**Films that contain silicon and their calculated density of states near the Fermi level and work function**

For 11 films that contain silicon, I calculated the density of states near the Fermi level and work function with PBE, using Quantum ESPRESSO 7.5. The values are collected below.

```
crystal         crystal structure                     film  DOS within 0.2 eV of the Fermi level (states/eV per atom)  work function (eV)
NiRuSi4(100)                 C2/m                   12.5 Å                                                      0.359               4.966
NiSi2(111)               fluorite                   12.6 Å                                                      0.321               4.582
NiSi(001)                    Pnma                   11.3 Å                                                      0.405               4.462
Ti5Al2Si8(010)                  –  10 Å, Al at the surface                                                      0.620               4.426
YAlSi(110)                   Cmcm                   14.9 Å                                                      0.458               3.985
TiNiSi(001)                  Pnma                   14.1 Å                                                      0.702               3.879
HfTiSi2(100)                    –   7 Å, Ti at the surface                                                      0.608               3.762
Ti2SiC(100)                Pmn2_1                    7.5 Å                                                      0.485               3.751
HfSi2(100)                   Fddd                    3.8 Å                                                      0.555               3.706
ZrSiGe(010)                  Fdd2                    6.8 Å                                                      0.685               3.560
ZrTi2Si3(010)                   –  13 Å, Zr at the surface                                                      0.658               3.192
```

The largest work function in the table belongs to NiRuSi4(100) (4.966 eV), and the smallest to ZrTi2Si3(010) (3.192 eV). There is a general tendency for the work function to be smaller in crystals whose density of states near the Fermi level is higher, with some departures. Compare Ti5Al2Si8(010) with Ti2SiC(100). The density of states near the Fermi level is 0.620 states/eV per atom for Ti5Al2Si8(010) and 0.485 states/eV per atom for Ti2SiC(100), so it is higher for Ti5Al2Si8(010), yet the work function of Ti5Al2Si8(010), 4.426 eV, is larger than the 3.751 eV of Ti2SiC(100). TiNiSi(001) and HfSi2(100) do not follow the tendency either. For TiNiSi(001) the density of states near the Fermi level is higher (0.702 states/eV per atom, as opposed to 0.555 states/eV per atom for HfSi2(100)), whereas its work function is larger, 3.879 eV compared with 3.706 eV. The 4 crystals that contain nickel have a mean work function of 4.472 eV, against 3.769 eV for the others.